## Computed bulk modulus, volume per atom and elastic constant C44 of crystals that contain gold

Here we have 10 crystals that contain gold. Their bulk modulus, volume per atom and elastic constant C44 were computed with PET-OMAD-S, using UPET 0.3.1.

| crystal | structure | bulk modulus (GPa) | volume per atom (Å³) | C44 (GPa) |
|---|---|---|---|---|
| Cu3Au | Cu3Au type | 151 | 12.78 | 66.40 |
| TiInAu | half-Heusler | 121 | 20.33 | 64.60 |
| InCuAu2 | P-6m2 | 119 | 17.03 | 40.11 |
| YAuPb | half-Heusler | 75 | 25.49 | 39.15 |
| LuAu | CsCl type | 96 | 21.23 | 36.23 |
| Li3Au | Fm-3m | 37 | 14.99 | 28.75 |
| CuAuSb2 | P-3m1 | 91 | 20.88 | 24.54 |
| Ca4Au2PbBi | R-3m | 41 | 26.07 | 19.92 |
| YZnAu | I4mm | 86 | 19.72 | 19.33 |
| KAu3IN | P3m1 | 23 | 27.44 | 8.51 |

Of all entries, Cu3Au has the highest elastic constant C44, at 66.40 GPa, and KAu3IN the lowest, at 8.51 GPa. On the whole, the bulk modulus follows the elastic constant C44: a crystal with a higher elastic constant C44 usually has a higher bulk modulus. The tendency does not hold for Li3Au and YZnAu. The elastic constant C44 is 28.75 GPa for Li3Au and 19.33 GPa for YZnAu, while the bulk modulus is 37 GPa and 86 GPa respectively, so the bulk modulus of Li3Au is lower.